**Point defects in crystals that contain carbon: maximum shift of a host atom and defect formation energy**

This table gathers the maximum shift of a host atom and defect formation energy of 9 point defects in crystals that contain carbon, all computed at the PET-OMAD-S level with UPET.

```
crystal     crystal structure                               defect  max. shift of a host atom (Å)  defect formation energy (eV)
Ti2Ta2NbC5               C2/m         Ti vacancy, cell of 29 atoms                           0.07                           6.2
YC6                  P6_3/mmc     C interstitial, cell of 43 atoms                           0.69                           2.4
Zr3HfCN3                 Pmmm    N-on-C antisite, cell of 32 atoms                           0.02                          -1.8
TiMoC                    P3m1    Mo interstitial, cell of 28 atoms                           0.27                           6.0
TaNbCN                    R3m          N vacancy, cell of 27 atoms                           0.05                           1.8
Zr3CN2                  P-3m1     N interstitial, cell of 25 atoms                           0.17                           2.5
Ga2CO                    P3m1    Li interstitial, cell of 37 atoms                           1.05                          -0.5
Si3Ge3SnC                P3m1  Ge-on-Sn antisite, cell of 32 atoms                           0.14                           0.5
La3InC                  Pm-3m          C vacancy, cell of 39 atoms                           0.12                          -0.6
```

Within this set, defect formation energy and maximum shift of a host atom vary without an evident link. Among these crystals, the Li interstitial in Ga2CO has the largest maximum shift of a host atom, at 1.05 Å, and the N-on-C antisite in Zr3HfCN3 the smallest, at 0.02 Å. The 3 crystals that contain nitrogen have a mean maximum shift of a host atom of 0.08 Å, the others one of 0.39 Å.